Each row of the table is one of 11 crystals that contain rhenium. The maximum atomic spin moment and degree of spin polarisation near the Fermi level are given for each. The calculations used PBE and were run in CP2K 2026.2. Keep in mind where the structures come from. They were relaxed earlier with PBE+D3(BJ).

```
crystal    structure  max. spin moment of an atom (μB)  degree of spin polarisation (%)
ReMoSe4        P-6m2                               0.2                             5.62
NbReS4         P-6m2                               0.2                             9.05
ReSnTe2S2      P-6m2                               0.2                             6.55
TaReS4         P-6m2                               0.3                            11.93
ReTeS          P-6m2                               0.4                             7.47
ReMo2S6         P3m1                               0.4                            19.58
TaReSe4        P-6m2                               0.4                            12.79
ReWTeSe3        P3m1                               0.5                            28.74
Re2Te3Se        P3m1                               0.5                            23.96
VReTeSe3        P3m1                               0.9                            12.92
VReTe2S2       P-6m2                               1.0                            19.22
```

A rough rule holds in this set. A higher degree of spin polarisation near the Fermi level tends to come with a larger maximum atomic spin moment. Treat it as a tendency only. Here is a case that breaks the rule. ReWTeSe3 has a degree of spin polarisation near the Fermi level of 28.74 %, VReTe2S2 one of 19.22 %. So the degree of spin polarisation near the Fermi level is higher for ReWTeSe3. Its maximum atomic spin moment is 0.5 μB, though, and that is smaller than 1.0 μB for VReTe2S2. We see the same kind of exception for TaReS4 and ReTeS. The degree of spin polarisation near the Fermi level is higher for TaReS4 (11.93 %) than for ReTeS (7.47 %). The maximum atomic spin moment does not follow. It is smaller for TaReS4 (0.3 μB) than for ReTeS (0.4 μB). Which crystal has the highest degree of spin polarisation near the Fermi level? It is ReWTeSe3, at 28.74 %. The lowest belongs to ReMoSe4, at 5.62 %.